### Computed distance to the site's neighbours and change in volume per atom of fluorine-doped crystals that contain oxygen

Below are PBEsol values of distance to the site's neighbours and change in volume per atom for 11 fluorine-doped crystals that contain oxygen, obtained with GPAW 26.7.0.

| crystal | crystal structure | defect | mean distance to neighbours (Å) | change in volume (%) |
|---|---|---|---|---|
| SiO2 | P4_2/mnm | F-doped, cell of 24 atoms | 1.9746 | 4.36 |
| Ge3SnO8 | Cmmm | F-doped, cell of 24 atoms | 2.1091 | 3.39 |
| SnSiO4 | Cmmm | F-doped, cell of 24 atoms | 1.7617 | 3.10 |
| Ge2N2O | Cmc2_1 | F-doped, cell of 30 atoms | 1.9573 | 2.99 |
| GeO2 | Pnnm | F-doped, −1% biaxial strain in the (100) plane, cell of 24 atoms | 2.0586 | 2.47 |
| ZrHfGe2O8 | I-4 | F-doped, cell of 24 atoms | 2.0781 | 2.35 |
| SiGeN2O | Cc | F-doped, cell of 30 atoms | 2.0562 | 2.05 |
| Zn2Sn3O8 | P6_3mc | F-doped, cell of 26 atoms | 2.2326 | 1.81 |
| ZnO | I4/mmm | F-doped, −0.8% biaxial strain in the (001) plane, cell of 32 atoms | 2.2362 | 1.69 |
| CdO | rock salt | F-doped, cell of 32 atoms | 2.4323 | 1.28 |
| ZrO2 | P4_2/nmc | F-doped, cell of 24 atoms | 2.1573 | 0.39 |

Extremes of distance to the site's neighbours: F-doped CdO at 2.4323 Å and F-doped SnSiO4 at 1.7617 Å. Where the change in volume per atom is larger, the distance to the site's neighbours is usually smaller. The trend does not hold for F-doped Ge3SnO8 and F-doped SiGeN2O: with a larger change in volume per atom (3.39 % against 2.05 %), F-doped Ge3SnO8 has a larger distance to the site's neighbours (2.1091 Å against 2.0562 Å).